**The volumes per atom of crystals with the fluorite structure**

For 10 crystals with the fluorite structure, we calculated the volumes per atom with PBE, using VASP 6.6.1. The results are collected in the table that follows. The mean atomic mass was not computed in the calculations but derived from the formula.

| crystal | volume per atom (Å³) | mean atomic mass (u) |
|---|---|---|
| MoBi2 | 26.9 | 171.30 |
| YTl2 | 32.5 | 165.89 |
| CuOs2 | 15.2 | 148.00 |
| MoSb2 | 23.9 | 113.16 |
| CsCu2 | 43.2 | 86.67 |
| MoAs2 | 19.3 | 81.93 |
| NbCu2 | 17.3 | 73.33 |
| HfN2 | 11.6 | 68.83 |
| AgO2 | 11.4 | 46.62 |
| TiB2 | 11.0 | 23.16 |

As a rule of thumb, the volume per atom follows the mean atomic mass here. A crystal whose mean atomic mass is higher mostly has a volume per atom that is larger. The tendency does not hold everywhere. Compared with CsCu2, MoBi2 has a higher mean atomic mass (171.30 u against 86.67 u) but a smaller volume per atom (26.9 Å³ against 43.2 Å³). Along MoAs2 19.3 Å³, MoSb2 23.9 Å³, MoBi2 26.9 Å³, which differ only in one element taken from successive rows of the same group, the volume per atom increases throughout.